Computed outward shift of the neighbours, maximum shift of a host atom and defect formation energy across point defects in crystals that contain selenium

For 9 point defects in crystals that contain selenium, the outward shift of the neighbours, maximum shift of a host atom and defect formation energy shown below come from calculations with r2SCAN+D3(BJ), run in VASP 6.6.1.

\begin{tabular}{lrrrrr}
\hline
crystal & crystal structure & defect & mean outward shift of neighbours (Å) & max. shift of a host atom (Å) & defect formation energy (eV) \\
\hline
TiMoSeS3 & P3m1 & Ti vacancy, cell of 23 atoms & -0.219 & 0.9 & 5.7 \\
WSeS & Pm & W vacancy (next to 2 S and 4 Se), cell of 23 atoms & -0.007 & 0.5 & 5.1 \\
PtSeS & P-3m1 & Pt vacancy, cell of 23 atoms & -0.032 & 0.7 & 3.8 \\
GaInSe2 & P-3m1 & Ga vacancy, cell of 31 atoms & -0.536 & 1.1 & 2.5 \\
HfTiTe2Se2 & P3m1 & Ti-on-Hf antisite, cell of 24 atoms & -0.062 & 0.1 & 0.6 \\
Hf2TeSe2S & P3m1 & Se-on-S antisite, cell of 24 atoms & 0.037 & 0.0 & 0.4 \\
In4Se3S & P3m1 & Se-on-S antisite, cell of 32 atoms & 0.037 & 0.0 & 0.1 \\
ZrWSeS3 & P3m1 & Zr-on-W antisite, cell of 24 atoms & 0.085 & 0.1 & -1.9 \\
HfSn2SeS5 & P3m1 & Hf-on-Sn antisite (next to 6 S), cell of 36 atoms & -0.011 & 0.0 & -3.4 \\
\hline
\end{tabular}

On average, the maximum shift of a host atom comes to 0.0 Å for the 3 crystals that contain hafnium, and to 0.6 Å for the rest. As a rule, defect formation energy and maximum shift of a host atom rise together in this table. The tendency has exceptions, among them the W vacancy in WSeS and the Ga vacancy in GaInSe2. Although the defect formation energy of the W vacancy in WSeS is higher, at 5.1 eV against 2.5 eV, its maximum shift of a host atom is smaller: 0.5 Å against 1.1 Å. All defects here are neutral, and their energies refer to atoms exchanged with the pure elements.